# Band gap, formation energy and volume per atom in a set of crystals that contain barium

Here we look at 16 crystals that contain barium. Their band gap, formation energy and volume per atom were calculated with optB88-vdW, using VASP, and are given in the table. We did not need any calculation for the mean atomic mass, because it comes straight from the formula.

| crystal | structure | mean atomic mass (u) | band gap (eV) | formation energy (eV/atom) | volume per atom (Å³) |
|---|---|---|---|---|---|
| Ba3Zr2O7 | I4/mmm | 59 | 3.236 | -3.5573 | 16.165 |
| Ba2YSbO6 | Fm-3m | 58 | 3.737 | -3.0231 | 15.182 |
| Ba2LuSbO6 | Fm-3m | 67 | 3.354 | -3.0120 | 14.866 |
| Ba2LaSbO6 | Fm-3m | 63 | 4.028 | -2.9269 | 16.451 |
| Ba3Sn2O7 | I4/mmm | 63 | 1.734 | -2.6087 | 15.724 |
| Ba2GaSbO6 | P4/mmm | 56 | 0.000 | -2.4204 | 13.714 |
| BaSrZn2O4 | Amm2 | 52 | 2.162 | -2.3480 | 14.877 |
| BaZnO2 | Cmcm | 59 | 2.243 | -2.3295 | 15.687 |
| Ba3GaO | Pm-3m | 100 | 0.000 | -1.3431 | 31.640 |
| Ba2AuAs | Heusler | 137 | 0.584 | -1.1110 | 31.537 |
| BaCd2S3 | Cmmm | 76 | 0.000 | -1.0456 | 28.015 |
| BaAuBi | P6_3/mmc | 181 | 0.000 | -0.8644 | 33.056 |
| Ba2AgAuBi2 | P-6m2 | 166 | 0.000 | -0.7921 | 33.194 |
| Ba2AgAuBi2 | P-3m1 | 166 | 0.000 | -0.7877 | 33.138 |
| BaAgBi | P6_3/mmc | 151 | 0.000 | -0.7202 | 33.360 |
| BaAlSiH | P3m1 | 48 | 0.772 | -0.5373 | 21.287 |

When we compare the mean atomic mass with the volume per atom, we see that a higher mean atomic mass usually comes with a larger volume per atom. One case that goes against this is Ba2LuSbO6 compared with BaAlSiH. With a mean atomic mass of 67 u against 48 u, Ba2LuSbO6 has the higher mean atomic mass, but its volume per atom of 14.866 Å³ is smaller than the 21.287 Å³ of BaAlSiH. The 4 crystals that contain bismuth have a mean volume per atom of 33.187 Å³, compared with 19.595 Å³ for the others.